**Fermi velocity and density of states near the Fermi level in crystals of four elements**

For 11 crystals of four elements, the Fermi velocity and density of states near the Fermi level given below were calculated with TPSS using VASP. The crystal structures were relaxed beforehand with PBE. The mean atomic mass follows directly from the composition and is not a result of the calculations.

```json
[
  {"crystal": "NiSnPF", "structure": "P4/mmm", "mean Fermi velocity (×10⁵ m/s)": 2.34, "DOS within 0.2 eV of the Fermi level (states/eV per atom)": 1.02, "mean atomic mass (u)": 56.84},
  {"crystal": "AlCdCoRu", "structure": "P4mm", "mean Fermi velocity (×10⁵ m/s)": 2.98, "DOS within 0.2 eV of the Fermi level (states/eV per atom)": 0.96, "mean atomic mass (u)": 74.85},
  {"crystal": "TaVSiC", "structure": "R3m", "mean Fermi velocity (×10⁵ m/s)": 3.41, "DOS within 0.2 eV of the Fermi level (states/eV per atom)": 0.90, "mean atomic mass (u)": 68.00},
  {"crystal": "AlGaCoRu", "structure": "P4mm", "mean Fermi velocity (×10⁵ m/s)": 3.77, "DOS within 0.2 eV of the Fermi level (states/eV per atom)": 0.56, "mean atomic mass (u)": 64.18},
  {"crystal": "TiTaSiC", "structure": "R3m", "mean Fermi velocity (×10⁵ m/s)": 4.10, "DOS within 0.2 eV of the Fermi level (states/eV per atom)": 0.61, "mean atomic mass (u)": 67.23},
  {"crystal": "TaNbSiC", "structure": "R3m", "mean Fermi velocity (×10⁵ m/s)": 4.86, "DOS within 0.2 eV of the Fermi level (states/eV per atom)": 0.67, "mean atomic mass (u)": 78.49},
  {"crystal": "HfMoCN", "structure": "R3m", "mean Fermi velocity (×10⁵ m/s)": 5.11, "DOS within 0.2 eV of the Fermi level (states/eV per atom)": 0.39, "mean atomic mass (u)": 75.11},
  {"crystal": "InAuSeS", "structure": "R3m", "mean Fermi velocity (×10⁵ m/s)": 5.11, "DOS within 0.2 eV of the Fermi level (states/eV per atom)": 0.47, "mean atomic mass (u)": 105.71},
  {"crystal": "TiMoCN", "structure": "R3m", "mean Fermi velocity (×10⁵ m/s)": 5.21, "DOS within 0.2 eV of the Fermi level (states/eV per atom)": 0.39, "mean atomic mass (u)": 42.46},
  {"crystal": "GaAuSeS", "structure": "R3m", "mean Fermi velocity (×10⁵ m/s)": 6.03, "DOS within 0.2 eV of the Fermi level (states/eV per atom)": 0.40, "mean atomic mass (u)": 94.43},
  {"crystal": "SnGeSiC", "structure": "Pmm2", "mean Fermi velocity (×10⁵ m/s)": 7.91, "DOS within 0.2 eV of the Fermi level (states/eV per atom)": 0.30, "mean atomic mass (u)": 57.86}
]
```

- The Fermi velocity ranges from 2.34 ×10⁵ m/s for NiSnPF to 7.91 ×10⁵ m/s for SnGeSiC.
- In most cases the Fermi velocity is lower where the density of states near the Fermi level is higher.
- TaNbSiC departs from this: its density of states near the Fermi level is higher than that of AlGaCoRu (0.67 states/eV per atom against 0.56 states/eV per atom), yet its Fermi velocity is higher (4.86 ×10⁵ m/s against 3.77 ×10⁵ m/s).